Crystals that contain tin: calculated mean nearest-neighbour distance and formation energy

This table reports calculated mean nearest-neighbour distance and formation energy for 6 crystals that contain tin. The calculations used r2SCAN+rVV10 in VASP 6.6.1. The column for mean atomic mass is derived from the formula and does not depend on the calculations.

| crystal | mean nearest-neighbour distance (Å) | mean atomic mass (u) | formation energy (eV/atom) |
|---|---|---|---|
| Mg2ZnSn3O6 (Pm) | 2.03 | 47 | -1.825 |
| CdSnBr2O2 (P4mm) | 2.45 | 70 | -1.191 |
| Ti2MoSn2Se10 (C2) | 2.58 | 81 | -0.739 |
| Ge2SnSb2S6 (R3m) | 2.61 | 64 | -0.278 |
| SnTe (Pnma) | 2.95 | 123 | -0.268 |
| GeSnTe4 (P-3m1) | 2.96 | 117 | -0.032 |

The sequence of crystals by formation energy is reproduced exactly by their sequence by mean nearest-neighbour distance. The mean nearest-neighbour distance ranges from 2.03 Å for Mg2ZnSn3O6 to 2.96 Å for GeSnTe4.